## Elastic constant C11 and elastic constant C13 of crystals that contain zirconium

Each of the 10 crystals that contain zirconium in the table has its elastic constant C11 and elastic constant C13 listed, as calculated with PET-OMat-S in UPET.

```
crystal    structure  C11 (GPa)  C13 (GPa)
ZrWN2            P-6     439.70        149
ZrNbC2         P-6m2     356.62        110
ZrHfO4         I-4m2     337.78        132
Sr2ZrTaO6     P4/mmm     331.02         82
Zr5VC4         P-3m1     308.91         46
ZrVC2          P-6m2     246.31         85
ZrHfSiC       P4/mmm     232.29         66
ZrSi2SnC2       P3m1     184.67         51
ZrHfZn6         I4mm     153.26         80
Zr6GaSn        P-6m2     145.49         60
```

In most pairs, the crystal with the higher elastic constant C13 also has the higher elastic constant C11. The tendency does not hold for ZrHfZn6 and Zr5VC4. The elastic constant C13 of ZrHfZn6 is higher, at 80 GPa against 46 GPa, but its elastic constant C11 is lower: 153.26 GPa against 308.91 GPa. The highest elastic constant C11 in the table belongs to ZrWN2, at 439.70 GPa. At the other end is Zr6GaSn, with 145.49 GPa.